Here are 14 crystals that contain oxygen, each with its mean nearest-neighbour distance, minimum direct gap and birefringence as calculated with PBEsol in VASP.

| crystal | mean nearest-neighbour distance (Å) | minimum direct gap (eV) | birefringence, extraordinary less ordinary index |
|---|---|---|---|
| Cs2CdSe2O6 (R-3m) | 2.045 | 3.864 | -0.16 |
| NaBrO3 (R3m) | 1.829 | 3.296 | -0.14 |
| ZrO2 (P4_2/nmc) | 2.077 | 4.095 | -0.13 |
| GaAsO3 (R3m) | 1.848 | 3.340 | -0.06 |
| YScAl2O6 (P-3m1) | 1.921 | 4.176 | -0.06 |
| Na3LiO2 (Pn-3m) | 2.321 | 2.384 | 0.00 |
| Rb2O (antifluorite) | 2.902 | 2.180 | 0.00 |
| CeO2 (fluorite) | 2.337 | 2.053 | 0.00 |
| Sr2HfTiO6 (Fm-3m) | 2.133 | 2.491 | 0.00 |
| SrZrSnPbO6 (F-43m) | 2.215 | 3.212 | 0.00 |
| Ba2LaNbO6 (Fm-3m) | 2.238 | 3.097 | 0.00 |
| Sr2CaMoO6 (Fm-3m) | 2.137 | 2.136 | 0.00 |
| SiGeSn2O8 (I-4m2) | 1.762 | 1.643 | 0.05 |
| LiTaO3 (R-3c) | 1.974 | 3.289 | 0.11 |

YScAl2O6 has the largest minimum direct gap in the table, at 4.176 eV. SiGeSn2O8 has the smallest minimum direct gap, at 1.643 eV. The minimum direct gap mostly goes down as the birefringence goes up.

LiTaO3 and Rb2O go against this. LiTaO3 has the higher birefringence (0.11 against 0.00), yet its minimum direct gap is larger (3.289 eV against 2.180 eV). Another exception is YScAl2O6 compared with NaBrO3. Its birefringence is higher, -0.06 against -0.14. Its minimum direct gap, at 4.176 eV, is nonetheless larger than that of NaBrO3, at 3.296 eV.